The table below lists the bulk modulus and maximum zone-centre phonon frequency without LO shift of 10 crystals that contain antimony, as calculated with r2SCAN+D3(BJ) in VASP 6.6.1.

| crystal | bulk modulus (GPa) | max. phonon at Γ, no LO shift (cm⁻¹) |
|---|---|---|
| BiSb7 (R3m) | 39 | 156.71 |
| InSb (zinc blende) | 46 | 178.53 |
| GaInSb2 (P3m1) | 49 | 211.54 |
| GaSb (zinc blende) | 54 | 225.16 |
| AlGaIn2Sb4 (P3m1) | 50 | 316.86 |
| AlSb (zinc blende) | 58 | 320.21 |
| Ga3SbAsP (Imm2) | 71 | 344.07 |
| Al2SbAs (P-4m2) | 67 | 370.95 |
| Al3GaSb2P2 (P-4m2) | 73 | 410.39 |
| Al3BSb2As2 (Amm2) | 73 | 503.91 |

On the whole, crystals with a higher bulk modulus also have a higher maximum zone-centre phonon frequency without LO shift. The tendency does not hold in every case. Compare GaSb and AlGaIn2Sb4: the former has the higher bulk modulus (54 GPa against 50 GPa), but its maximum zone-centre phonon frequency without LO shift is lower (225.16 cm⁻¹ against 316.86 cm⁻¹).